Crystals that contain copper: formation energy and mean nearest-neighbour distance

Calculated values of formation energy and mean nearest-neighbour distance are tabulated for 15 crystals that contain copper. The method is MACE-MPA-0 and the program MACE. The mean atomic mass needs no calculation beyond the formula itself.

```
crystal	structure	formation energy (eV/atom)	mean atomic mass (u)	mean nearest-neighbour distance (Å)
InCu	CsCl type	0.13	89	2.85
SmCuSn	P6_3mc	-0.61	111	2.82
CuPd2Sn	Heusler	-0.40	99	2.74
ZrTiCu2	P4mm	-0.08	67	2.70
In3Cu2Au4Pd3	P3m1	0.01	132	2.62
Cu2Pt	P2_1/m	-0.12	107	2.61
Ni2CuSn	Ama2	-0.12	75	2.56
TaCuRh3W	R3m	0.03	123	2.55
CuPtS2	P-3m1	-0.06	81	2.51
Cu2GeS3	Imm2	-0.33	49	2.26
Ca2CuBiO4	P4/mmm	-1.71	52	2.25
ZnCuO2	Pmmn	-0.95	40	2.13
MgCuO2	R-3m	-1.62	30	2.12
Mg2ZnCuO4	Pmmm	-1.91	30	2.12
CuPtO2	Pmna	-0.62	73	2.00
```

At 2.85 Å, the mean nearest-neighbour distance of InCu is the largest in the table. That of CuPtO2, 2.00 Å, is the smallest. On the whole, the mean atomic mass is higher where the mean nearest-neighbour distance is larger. InCu and In3Cu2Au4Pd3 go against this: InCu has the larger mean nearest-neighbour distance (2.85 Å against 2.62 Å), yet its mean atomic mass is lower (89 u against 132 u). Likewise, ZrTiCu2 and TaCuRh3W do not follow the pattern. ZrTiCu2 has the larger mean nearest-neighbour distance, 2.70 Å against 2.55 Å. Its mean atomic mass, however, is lower than the one obtained for TaCuRh3W: 67 u compared with 123 u. Ni2CuSn (2.56 Å) and TaCuRh3W (2.55 Å) are close in mean nearest-neighbour distance. Their mean atomic masses, 75 u and 123 u, are not.